Work function, surface energy and density of states near the Fermi level of films with (100) faces

For 7 films with (100) faces, the table gives work function, surface energy and density of states near the Fermi level as calculated with PBE in GPAW 26.7.0.

```
crystal	crystal structure	film	work function (eV)	surface energy (J/m²)	DOS within 0.2 eV of the Fermi level (states/eV per atom)
NbW(100)	Cmmm	11.3 Å	3.881	3.33	1.203
NbMo(100)	Cmmm	6.5 Å	3.731	3.15	1.934
LiCoAs(100)	P4/nmm	5.6 Å	4.090	1.09	0.638
Li9Al4(100)	P-1	8.7 Å	3.532	0.91	0.436
Zn2Al5(100)	C2/m	4.7 Å	4.096	0.80	0.427
Li2Mg(100)	Cmcm	12.2 Å	3.401	0.60	0.621
Ni2SiGe(100)	P2_1	9.3 Å	4.579	0.56	0.403
```

As a rule, a higher density of states near the Fermi level goes with a higher surface energy in this table. NbMo(100) runs against this: its density of states near the Fermi level is higher than that of NbW(100) (1.934 states/eV per atom against 1.203 states/eV per atom), yet its surface energy, 3.15 J/m², is lower than the 3.33 J/m² of NbW(100). The density of states near the Fermi level is highest for NbMo(100) (1.934 states/eV per atom) and lowest for Ni2SiGe(100) (0.403 states/eV per atom).